The table lists the mean nearest-neighbour distance and surface energy of 7 films with (0001) faces, calculated with MEAM in LAMMPS 22 Jul 2025.

```json
[
  {"crystal": "Pd(0001)", "crystal structure": "hcp", "film": "13.9 Å", "mean nearest-neighbour distance (Å)": 2.7405, "surface energy (J/m²)": 1.38},
  {"crystal": "Ti(0001)", "crystal structure": "hcp", "film": "13.9 Å", "mean nearest-neighbour distance (Å)": 2.8712, "surface energy (J/m²)": 2.03},
  {"crystal": "Fe4Co(0001)", "crystal structure": "R-3m", "film": "4.1 Å", "mean nearest-neighbour distance (Å)": 2.3627, "surface energy (J/m²)": 2.81},
  {"crystal": "Pb(0001)", "crystal structure": "hcp", "film": "17.5 Å", "mean nearest-neighbour distance (Å)": 3.4431, "surface energy (J/m²)": 0.35},
  {"crystal": "TiNi3(0001)", "crystal structure": "P6_3/mmc", "film": "18.5 Å", "mean nearest-neighbour distance (Å)": 2.5098, "surface energy (J/m²)": 2.10},
  {"crystal": "Fe2Ni(0001)", "crystal structure": "CdI2 type", "film": "9.7 Å", "mean nearest-neighbour distance (Å)": 2.4021, "surface energy (J/m²)": 2.29},
  {"crystal": "Al(0001)", "crystal structure": "hcp", "film": "11.7 Å", "mean nearest-neighbour distance (Å)": 2.8326, "surface energy (J/m²)": 0.55}
]
```

Of the crystals in the table, Pb(0001) has the largest mean nearest-neighbour distance, 3.4431 Å, and Fe4Co(0001) the smallest mean nearest-neighbour distance, 2.3627 Å. Crystals with a higher surface energy tend to have a smaller mean nearest-neighbour distance, though not without exception. Ti(0001) and Pd(0001) go against this tendency: Ti(0001) has the higher surface energy of the two (2.03 J/m² against 1.38 J/m²), yet its mean nearest-neighbour distance, 2.8712 Å, is larger than that of Pd(0001), 2.7405 Å.